Below, the effective hole mass and volume per atom are listed for 11 crystals of space group Cm. These values were obtained from calculations with PBEsol in GPAW 26.7.0. Unlike the other columns, the mean atomic mass follows from the formula and not from the calculations.

| crystal | hole mass (mₑ) | mean atomic mass (u) | volume per atom (Å³) |
|---|---|---|---|
| Bi4Te3S3 | 0.524 | 131.49 | 29.1 |
| ZrSiC2 | 0.498 | 35.83 | 13.1 |
| Ge3C5 | 0.461 | 34.74 | 10.3 |
| Mg5HgTe2Se3S | 0.459 | 70.52 | 28.1 |
| Ba4Y2ScAlSe10 | 0.437 | 88.27 | 28.3 |
| Al5Sb3AsP | 0.319 | 60.61 | 25.9 |
| ZnBeTeS | 0.311 | 58.51 | 20.3 |
| Mg2Cd6TeSe4S3 | 0.295 | 78.92 | 26.9 |
| ZnCd4SeS4 | 0.268 | 72.22 | 24.0 |
| Cd4TeSeS2 | 0.204 | 90.04 | 27.6 |
| AlGa5As6 | 0.088 | 68.76 | 23.0 |

No clear tendency is found when the effective hole mass is compared with the mean atomic mass in this set. The mean effective hole mass is 0.256 mₑ among the 3 crystals that contain cadmium and 0.387 mₑ among the others.